### Table of gap between filled and empty levels and change in volume per atom for selenium-doped crystals

I calculated the gap between filled and empty levels and change in volume per atom of 11 selenium-doped crystals with PBEsol, using the unnamed plane-wave code, and collect the results in the table below.

```
crystal    crystal structure                      defect  gap between filled and empty levels (eV)  change in volume (%)
Ba2LaRuO6                R-3  Se-doped, cell of 30 atoms                                       0.0                 5.516
Ga2O3                   C2/m  Se-doped, cell of 40 atoms                                       0.0                 3.022
CdSnAs2                P-4m2  Se-doped, cell of 32 atoms                                       0.0                 0.557
SrRu2O6                P-31m  Se-doped, cell of 27 atoms                                       0.0                 3.156
Ga5As4P                   Cm  Se-doped, cell of 50 atoms                                       0.0                 1.099
ZnO                 wurtzite  Se-doped, cell of 36 atoms                                       0.4                 2.454
MgO                rock salt  Se-doped, cell of 54 atoms                                       0.7                 2.613
SiB3                    Imma  Se-doped, cell of 64 atoms                                       1.0                 0.967
YGaO3                 P6_3cm  Se-doped, cell of 30 atoms                                       2.2                 5.002
GeS2                   I-42d  Se-doped, cell of 48 atoms                                       2.3                 0.488
BeO                 P4_2/mnm  Se-doped, cell of 32 atoms                                       5.0                 7.399
```

In this table I find no clear relation between the gap between filled and empty levels and the change in volume per atom.